# A look at lattice parameter a, net spin moment per atom and density in crystals of space group P-62m that contain arsenic

What follows are the calculated lattice parameter a, net spin moment per atom and density of 10 crystals of space group P-62m that contain arsenic. The method was PBE, and the program was VASP 6.6.1.

```
crystal      a (Å)  net moment per atom (μB)  density (g/cm³)
MnCoAs        6.11                      1.05              8.1
MnPdAs        6.66                      1.28              8.2
Fe2As         6.06                      1.03              8.2
MnRuAs        6.53                      1.33              8.6
Fe3Pt3SbAs2   7.46                      0.90             12.0
Mn3Co3AsP2    5.91                      1.02              7.4
Co2NiIrAs2    6.42                      0.16             10.9
MnFeAs        6.37                      1.48              7.9
TiFeAs        6.40                      0.44              7.1
FePtAs        7.38                      0.94             12.1
```

At the top of the density scale sits FePtAs, with 12.1 g/cm³. At the bottom sits TiFeAs, with 7.1 g/cm³. Crystals with a larger lattice parameter a tend to have a higher density as well. The tendency does not hold for TiFeAs and Fe2As. Of the two, TiFeAs has the larger lattice parameter a, at 6.40 Å compared with 6.06 Å. But its density of 7.1 g/cm³ is lower than the 8.2 g/cm³ of Fe2As. A similar case involves MnPdAs and Co2NiIrAs2. Here MnPdAs has the larger lattice parameter a of the two, 6.66 Å compared with 6.42 Å. But its density, 8.2 g/cm³, is lower than the 10.9 g/cm³ found for Co2NiIrAs2.

These results say nothing about whether each crystal can be made. Some of them are purely theoretical.